**Table of density of states near the Fermi level, maximum shift of a host atom and defect formation energy for oxygen interstitials in crystals that contain silicon**

Calculated data: density of states near the Fermi level, maximum shift of a host atom and defect formation energy of 14 oxygen interstitials in crystals that contain silicon. Method: r2SCAN. Program: unnamed code.

| crystal | crystal structure | defect | DOS within 0.4 eV of the Fermi level (states/eV per atom) | max. shift of a host atom (Å) | defect formation energy (eV) |
|---|---|---|---|---|---|
| SiGeSn2 | P3m1 | O interstitial, cell of 33 atoms | 0.10 | 0.56 | −2.307 |
| Si2Ge3Sn | P3m1 | O interstitial, cell of 25 atoms | 0.04 | 0.44 | −2.349 |
| Pd2PtIrSi4 | Pm | O interstitial, cell of 33 atoms | 0.19 | 0.52 | −1.126 |
| TaSi2 | P6_222 | O interstitial, cell of 28 atoms | 0.26 | 0.20 | 0.190 |
| Ti3WSi8 | Amm2 | O interstitial, cell of 37 atoms | 0.35 | 0.33 | −0.636 |
| Si4Sn3 | R3m | O interstitial, cell of 43 atoms | 0.12 | 0.40 | −3.809 |
| TiSi | Pnma | O interstitial, cell of 33 atoms | 0.43 | 0.20 | −1.206 |
| Ti2MoSi6 | C222 | O interstitial, cell of 37 atoms | 0.29 | 0.34 | −0.423 |
| Si4GeC | P3m1 | O interstitial, cell of 25 atoms | 0.07 | 0.43 | −3.031 |
| Co3NiSi8 | Cmmm | O interstitial, cell of 25 atoms | 0.21 | 0.42 | −0.672 |
| Si3Ge6Sn | R3m | O interstitial, cell of 31 atoms | 0.04 | 0.44 | −2.312 |
| NiSi | Pmmn | O interstitial, cell of 33 atoms | 0.27 | 0.48 | 0.622 |
| Zr6Co4Si5Ge | Cm | O interstitial, cell of 49 atoms | 0.65 | 0.36 | −4.316 |
| LuTiSi | P4/nmm | O interstitial, cell of 25 atoms | 0.71 | 0.23 | −4.853 |

Maximum shift of a host atom and density of states near the Fermi level tend to move in opposite directions. Where the maximum shift of a host atom is larger, the density of states near the Fermi level is mostly lower. The O interstitial in Zr6Co4Si5Ge goes against this: its maximum shift of a host atom is larger than that of the O interstitial in TaSi2 (0.36 Å against 0.20 Å), yet its density of states near the Fermi level is higher (0.65 states/eV per atom against 0.26 states/eV per atom). The mean density of states near the Fermi level is 0.07 states/eV per atom over the 4 crystals that contain tin. Over the others it is 0.34 states/eV per atom.